**Calculated band gap and formation energy, crystals of space group P3m1 that contain tellurium**

The table below lists the band gap and formation energy of 8 crystals of space group P3m1 that contain tellurium, all calculated with AM05 in VASP.

| crystal | band gap (eV) | formation energy (eV/atom) |
|---|---|---|
| InAuTe2 | 0.000 | -0.158 |
| AlAgTe2 | 0.000 | -0.200 |
| CoPd3Te2Se2 | 0.000 | -0.259 |
| Cd3Te2Se | 0.309 | -0.455 |
| Zn3Te2Se | 0.643 | -0.476 |
| Cd6TeSeS4 | 0.000 | -0.526 |
| Zn6TeSeS4 | 0.253 | -0.639 |
| Mg6TeSeS4 | 1.271 | -1.187 |

The highest formation energy in the table was found for InAuTe2, at -0.158 eV/atom. The lowest formation energy was that of Mg6TeSeS4, at -1.187 eV/atom. The table showed a tendency for the formation energy to be lower in crystals whose band gap was larger. Cd3Te2Se and Cd6TeSeS4 were one exception. Although Cd3Te2Se had the larger band gap (0.309 eV, against 0.000 eV for Cd6TeSeS4), its formation energy of -0.455 eV/atom was higher than the -0.526 eV/atom of Cd6TeSeS4. The comparison of Zn3Te2Se with Zn6TeSeS4 likewise gave an exception. With 0.643 eV, Zn3Te2Se had the larger band gap (0.253 eV for Zn6TeSeS4), but its formation energy (-0.476 eV/atom) was higher than that of Zn6TeSeS4 (-0.639 eV/atom). Averaged over the 3 crystals that contain sulfur, the formation energy was -0.784 eV/atom, against -0.310 eV/atom for the rest.